**Calculation of elastic constant C33, elastic constant C12, volume per atom and elastic constant C13 for crystals of three elements**

The elastic constant C33, elastic constant C12, volume per atom and elastic constant C13 of 10 crystals of three elements were obtained from PET-OMat-S calculations performed with UPET and are collected in the table.

```
crystal               C33 (GPa)  C12 (GPa)  volume per atom (Å³)  C13 (GPa)
CsTi2P2 (I4/mmm)             47       39.3                  27.1          8
Ge2Sn3C (I-4m2)              82       32.8                  25.0         43
GaCu6Sn (P-6m2)             183       92.6                  13.5         86
Ti2PdSi2 (P4/mbm)           210       97.2                  14.9        103
Hf3Ga3Mo2 (P6_3/mcm)        279      134.2                  17.7         62
MnCoNi2 (P3m1)              287      114.1                  10.8         52
FeCoPt (P3m1)               318      115.1                  13.1        131
Zr2Hf2N3 (R3m)              369      117.9                  13.6        108
TaAgN2 (R-3m)               376       84.3                  13.7         94
VRuN2 (P4/mmm)              548      284.9                   9.4        208
```

The extremes of the volume per atom are given by CsTi2P2 with 27.1 Å³ at the upper end and by VRuN2 with 9.4 Å³ at the lower end. Crystals with a higher elastic constant C33 tend to have a smaller volume per atom. Not every pair fits. For TaAgN2 the elastic constant C33 is 376 GPa and the volume per atom is 13.7 Å³. For MnCoNi2 they are 287 GPa and 10.8 Å³. The volume per atom of TaAgN2 is larger, although its elastic constant C33 is higher. An exception is likewise recorded for Hf3Ga3Mo2 relative to GaCu6Sn. The higher elastic constant C33 belongs to Hf3Ga3Mo2, at 279 GPa against 183 GPa, yet a volume per atom of 17.7 Å³ is obtained for Hf3Ga3Mo2, which is larger than the 13.5 Å³ of GaCu6Sn. When the crystals are divided according to whether they contain nitrogen, mean volumes per atom of 12.2 Å³ (for the 3 that do) and 17.4 Å³ (for the others) are found.